Calculated density, maximum atomic spin moment, mean nearest-neighbour distance and formation energy for crystals of space group Cmmm that contain iron

Below are density, maximum atomic spin moment, mean nearest-neighbour distance and formation energy for 19 crystals of space group Cmmm that contain iron. All numbers come from PBE calculations run in VASP 6.6.1.

| crystal | density (g/cm³) | max. spin moment of an atom (μB) | mean nearest-neighbour distance (Å) | formation energy (eV/atom) |
|---|---|---|---|---|
| Mg3FeB8 | 3.33 | 1.516 | 1.95 | -0.112 |
| LiFeF4 | 3.36 | 4.165 | 1.96 | -2.415 |
| ZrFeH2 | 6.79 | 1.632 | 1.92 | -0.250 |
| Fe7Co | 8.18 | 2.497 | 2.45 | -0.003 |
| Fe5Ni3 | 8.21 | 2.679 | 2.43 | -0.001 |
| Fe2Ni | 8.21 | 2.567 | 2.49 | 0.013 |
| MnFe2 | 8.23 | 2.218 | 2.43 | 0.062 |
| Fe3CoNi2Sn6 | 8.23 | 2.059 | 2.63 | -0.098 |
| Fe5Co3 | 8.24 | 2.614 | 2.46 | -0.031 |
| Fe3Co2NiSn6 | 8.28 | 2.064 | 2.63 | -0.080 |
| Fe6Co5Ni | 8.29 | 2.778 | 2.46 | -0.036 |
| Fe4PdRu | 9.20 | 2.728 | 2.47 | 0.112 |
| Fe4Co3Pt | 10.15 | 2.816 | 2.48 | -0.059 |
| Fe9Pt2Ge | 10.55 | 2.652 | 2.58 | -0.080 |
| FeNi9Pt2 | 11.37 | 2.919 | 2.51 | -0.072 |
| Fe2NiPt | 11.88 | 2.754 | 2.60 | -0.136 |
| Fe5Pt2Ru | 12.21 | 2.719 | 2.63 | -0.020 |
| Fe5Pt2Os | 13.74 | 2.675 | 2.62 | -0.002 |
| Fe2Ni3Pt3 | 13.78 | 3.110 | 2.60 | -0.183 |

The mean nearest-neighbour distance mostly follows the density: the higher the one, the larger the other, with some exceptions. FeNi9Pt2 and Fe3CoNi2Sn6 go against this: FeNi9Pt2 has the higher density (11.37 g/cm³ against 8.23 g/cm³), yet its mean nearest-neighbour distance is smaller, 2.51 Å against 2.63 Å. Averaged over the 7 crystals that contain platinum, the density is 11.95 g/cm³, against 7.38 g/cm³ for the rest. The density ranges from 3.33 g/cm³ for Mg3FeB8 to 13.78 g/cm³ for Fe2Ni3Pt3.